### Elastic constant C12, volume per atom and lattice parameter c of crystals of space group P6_222

Each row is one of 7 crystals of space group P6_222. The columns give elastic constant C12, volume per atom and lattice parameter c. Every value was calculated with PBE, using VASP 6.6.1.

| crystal | C12 (GPa) | volume per atom (Å³) | c (Å) |
|---|---|---|---|
| WPb2 | 63.3 | 22.8 | 7.6277 |
| MoPb2 | 57.1 | 22.7 | 7.6359 |
| TiO2 | 59.2 | 20.2 | 6.3241 |
| WSn2 | 70.2 | 19.9 | 7.5244 |
| WSi2 | 79.1 | 13.6 | 6.6456 |
| MoSi2 | 72.9 | 13.5 | 6.6109 |
| VSi2 | 56.3 | 12.8 | 6.3630 |

The elastic constant C12 spans from 56.3 GPa for VSi2 to 79.1 GPa for WSi2. Knowing the volume per atom of a crystal here says little about its elastic constant C12. Mean elastic constant C12: 70.9 GPa for the 3 crystals that contain tungsten, 61.4 GPa for all others.